# Crystals that contain chlorine: density, band gap and volume per atom

Let's start with the table. It has 7 crystals that contain chlorine, and the density, band gap and volume per atom for each come from calculations with optB88-vdW in CP2K.

| crystal | structure | density (g/cm³) | band gap (eV) | volume per atom (Å³) |
|---|---|---|---|---|
| BiSCl | Pnma | 5.705 | 1.75 | 26.824 |
| HfTiBrN2Cl | Pm | 5.406 | 1.20 | 18.928 |
| ZrHfBr7Cl | P1 | 4.543 | 2.66 | 31.602 |
| ScCuAsCl | R3m | 3.938 | 0.00 | 23.073 |
| ScTaCl8 | P2 | 3.256 | 1.98 | 25.985 |
| Na2ClF | P4/mmm | 2.285 | 5.25 | 18.244 |
| CaCl2 | Pnnm | 2.233 | 5.39 | 27.509 |

Now compare density with band gap: crystals with a higher density mostly have a smaller band gap. Not every crystal fits, though. BiSCl has a density of 5.705 g/cm³ against 3.938 g/cm³ for ScCuAsCl, but its band gap, at 1.75 eV, is larger than the 0.00 eV of ScCuAsCl. For density, the two ends are BiSCl at 5.705 g/cm³ and CaCl2 at 2.233 g/cm³.